### Calculated values of formation energy, band gap, lattice parameter a and shear modulus for crystals of space group Pm-3m that contain tellurium

I ran PBEsol calculations in VASP for 7 crystals of space group Pm-3m that contain tellurium, and the table gives the formation energy, band gap, lattice parameter a and shear modulus that came out of them. Band gaps calculated with PBEsol are usually smaller than measured ones.

```
crystal   formation energy (eV/atom)  band gap (eV)  a (Å)  shear modulus (GPa)
Ag3SbTe4                      0.0782            0.0   5.87                17.64
LaPb3Te4                     -0.6414            0.0   6.47                10.82
HgPb3Te4                     -0.2624            0.0   6.34                20.93
Ca4Te3Se                     -1.7195            1.5   6.21                26.98
Ba4Te3Se                     -1.8367            1.5   6.86                18.79
Sr4Te3Se                     -1.7908            1.6   6.52                23.15
Sr4TeSe3                     -1.9547            1.9   6.32                26.78
```

As a tendency, the shear modulus and the band gap rise together in this table. Ca4Te3Se and Sr4Te3Se go against this: with 26.98 GPa against 23.15 GPa, Ca4Te3Se has the higher shear modulus, while its band gap (1.5 eV) is smaller than that of Sr4Te3Se (1.6 eV). For Ca4Te3Se 26.98 GPa, Sr4Te3Se 23.15 GPa, Ba4Te3Se 18.79 GPa, where one element is replaced by the next heavier member of its group, the shear modulus goes down every time. The 4 crystals that contain selenium have a mean shear modulus of 23.93 GPa, the others one of 16.46 GPa.